**Calculated formation energy and Poisson's ratio for crystals that contain carbon**

Below are 13 crystals that contain carbon. For each one, the table gives formation energy and Poisson's ratio. The values come from LDA calculations in SIESTA.

| crystal | structure | formation energy (eV/atom) | Poisson's ratio |
|---|---|---|---|
| CaCN2 | R-3m | -1.185 | 0.4250 |
| CuTeCN | P6_3mc | 0.492 | 0.3798 |
| TaSiC2 | R3m | 0.079 | 0.3094 |
| Hf3AlC | Pm-3m | -0.541 | 0.2859 |
| CO | rock salt | 1.994 | 0.2652 |
| ZrMoCN | R3m | -1.085 | 0.2616 |
| SnPbC2 | P-4m2 | 1.205 | 0.2288 |
| Ge3C | P-4m2 | 0.564 | 0.2260 |
| TaC | rock salt | -0.737 | 0.2259 |
| ZrTaC2 | P4/mmm | -0.856 | 0.2108 |
| Zr2CN | P4/mmm | -1.748 | 0.2090 |
| HfTiC2 | P4/mmm | -0.974 | 0.2073 |
| SiC | P6_3mc | -0.282 | 0.1677 |

In this table, Poisson's ratio and formation energy show no clear relation.